Crystals that contain ruthenium: mean nearest-neighbour distance and density

We calculated the mean nearest-neighbour distance and density of 9 crystals that contain ruthenium with PBE, using CP2K 2026.2. The results are shown in the table below. The column with the mean atomic mass is different from the others, because it depends only on the formula and not on any calculation.

| crystal | mean atomic mass (u) | mean nearest-neighbour distance (Å) | density (g/cm³) |
|---|---|---|---|
| NiRu2Si6 (Immm) | 47.70 | 2.3532 | 5.488 |
| TiRu3O8 (Immm) | 39.92 | 1.9507 | 6.131 |
| SrRuO3 (Pnma) | 47.34 | 2.1092 | 6.288 |
| ZrNiRuSi2 (I-4m2) | 61.43 | 2.4580 | 6.934 |
| Ru3Te5Se (Cm) | 113.35 | 2.6150 | 7.811 |
| TiNbAl3RhRu4 (Amm2) | 72.89 | 2.5884 | 8.371 |
| Ga5Co2Ru3 (R-3m) | 76.97 | 2.5168 | 9.645 |
| RuWSi (half-Heusler) | 104.33 | 2.5207 | 10.539 |
| MnCo2RuPb2 (P-3m1) | 114.71 | 2.6795 | 11.732 |

The mean nearest-neighbour distance and the mean atomic mass tend to go together here. In most cases, a crystal whose mean nearest-neighbour distance is larger also has a mean atomic mass that is higher, although there can be exceptions. We can see an exception when we compare TiNbAl3RhRu4 with Ga5Co2Ru3. TiNbAl3RhRu4 has the larger mean nearest-neighbour distance (2.5884 Å against 2.5168 Å), and yet its mean atomic mass of 72.89 u is lower than the 76.97 u of Ga5Co2Ru3.

The crystal with the largest mean nearest-neighbour distance is MnCo2RuPb2 (2.6795 Å), and the one with the smallest mean nearest-neighbour distance is TiRu3O8 (1.9507 Å). Looking only at the mean nearest-neighbour distance, we could hardly tell Ru3Te5Se (2.6150 Å) from TiNbAl3RhRu4 (2.5884 Å). Their mean atomic mass, however, is clearly different, with 113.35 u for Ru3Te5Se and 72.89 u for TiNbAl3RhRu4.